This table contains calculated volume per atom and minimum optical phonon frequency for 10 crystals of three elements. Method: PET-OMAD-S. Code: UPET 0.3.1.

```
crystal	structure	volume per atom (Å³)	min. optical phonon at Γ (cm⁻¹)
Mg3ZnSe4	R-3m	19.754	50
NbSiAs	P4/nmm	15.876	116
PbBi2Te4	I-4m2	35.075	-65
Li2MgPb	Heusler	19.100	117
BaTaTe3	P6_3/mmc	30.644	-27
Nb3MoSi8	P2/m	14.144	144
ZnAl2Pd	Heusler	14.433	65
KCuTe	P4/nmm	26.188	-27
SiGe2Pb	R3m	26.083	29
GaB12C2	R-3m	7.792	72
```

A higher minimum optical phonon frequency mostly goes with a smaller volume per atom in these crystals. A deviation: Li2MgPb has minimum optical phonon frequency 117 cm⁻¹ and volume per atom 19.100 Å³, while ZnAl2Pd has minimum optical phonon frequency 65 cm⁻¹ and volume per atom 14.433 Å³. Although the minimum optical phonon frequency of Li2MgPb is higher, its volume per atom is larger. Averaged over the 3 crystals that contain tellurium, the minimum optical phonon frequency is −40 cm⁻¹. The average over the others is 85 cm⁻¹. No crystal in the table exceeds Nb3MoSi8 in minimum optical phonon frequency (144 cm⁻¹), and none falls below PbBi2Te4 (−65 cm⁻¹).

A negative value in the phonon table stands for an imaginary frequency. The presence of an imaginary frequency means the structure is not stable as given.